**Films with (001) faces: surface energy and mean nearest-neighbour distance**

We calculate the surface energy and mean nearest-neighbour distance of 13 films with (001) faces with MEAM, using LAMMPS, and collect the results in the table below.

```
crystal,crystal structure,film,surface energy (J/m²),mean nearest-neighbour distance (Å)
TiN(001),rock salt,12.6 Å,1.77,2.089
Ni(001),fcc,10.6 Å,1.94,2.476
Cr(001),bcc,10.0 Å,2.36,2.481
NiCu4(001),C2/m,10.9 Å,1.41,2.496
Ni4Pd(001),C2/m,15.9 Å,2.00,2.502
Cu(001),fcc,7.1 Å,1.36,2.512
Ni3Pt2(001),C2/m,12.6 Å,2.04,2.514
Cu4Pt(001),Immm,19.7 Å,1.37,2.539
Rh(001),fcc,17.0 Å,2.91,2.687
VPt2(001),Immm,16.9 Å,2.91,2.689
Pt(001),fcc,4.0 Å,2.25,2.704
PtMo(001),Pmma,4.9 Å,2.24,2.724
Ag(001),fcc,14.2 Å,0.97,2.851
```

In this table, mean nearest-neighbour distance and surface energy show no clear relation.